Each of the 11 crystals of space group Pmmm below is given with its volume per atom and formation energy. These were calculated with WC in SIESTA.

\begin{tabular}{lrr}
\hline
crystal & volume per atom (Å³) & formation energy (eV/atom) \\
\hline
Ti2CdPb & 19.2 & 0.008 \\
Ti3TaSi4 & 14.6 & -0.525 \\
HfWSiGe & 16.2 & -0.120 \\
BaSrZrTiO6 & 13.3 & -3.441 \\
SiGeSn2O8 & 10.8 & -1.705 \\
Na6SeC & 28.5 & 0.122 \\
HfTa3C4 & 11.3 & -0.839 \\
ZrTiSi2 & 16.0 & -0.591 \\
Zn2PdPt & 13.9 & -0.573 \\
MgTa2Au & 17.5 & 0.149 \\
ZrHfTi2Si4 & 15.9 & -0.562 \\
\hline
\end{tabular}

At 28.5 Å³, the volume per atom of Na6SeC is the largest here. The volume per atom of SiGeSn2O8, 10.8 Å³, is the smallest. Crystals with a higher formation energy mostly have a larger volume per atom too. Compare Ti3TaSi4 and ZrTiSi2. The formation energy is higher for Ti3TaSi4 (-0.525 eV/atom) than for ZrTiSi2 (-0.591 eV/atom). The volume per atom is smaller for Ti3TaSi4 (14.6 Å³) than for ZrTiSi2 (16.0 Å³). These calculations do not tell whether each crystal can be made. Some of them exist only on paper.